## Table of lattice parameter a and elastic constant C33 for crystals of space group P31m

The lattice parameter a and elastic constant C33 of 8 crystals of space group P31m were obtained from PBEsol calculations run in VASP, and the results are tabulated here. Whether every crystal listed can actually be made was not shown by these calculations. Some exist only on paper.

```
crystal      a (Å)  C33 (GPa)
Mg3Zn2CdSe6  7.186      87.77
Hg6TeS5      7.336      88.99
Mg3TeS2      7.274      67.09
Cd6TeS5      7.278      90.70
Zn6TeS5      6.695     139.81
Si5SnC6      5.462     497.53
Cd6TeSe3S2   7.432      84.45
Mg3Zn2CdO6   5.756     166.50
```

No crystal in the table had an elastic constant C33 above that of Si5SnC6, which was 497.53 GPa, or below that of Mg3TeS2, which was 67.09 GPa. In most cases, a higher elastic constant C33 went with a smaller lattice parameter a. Hg6TeS5 and Mg3TeS2 went against this. With an elastic constant C33 of 88.99 GPa, Hg6TeS5 exceeded Mg3TeS2, at 67.09 GPa, yet the lattice parameter a of Hg6TeS5 was 7.336 Å and thus larger than the 7.274 Å of Mg3TeS2.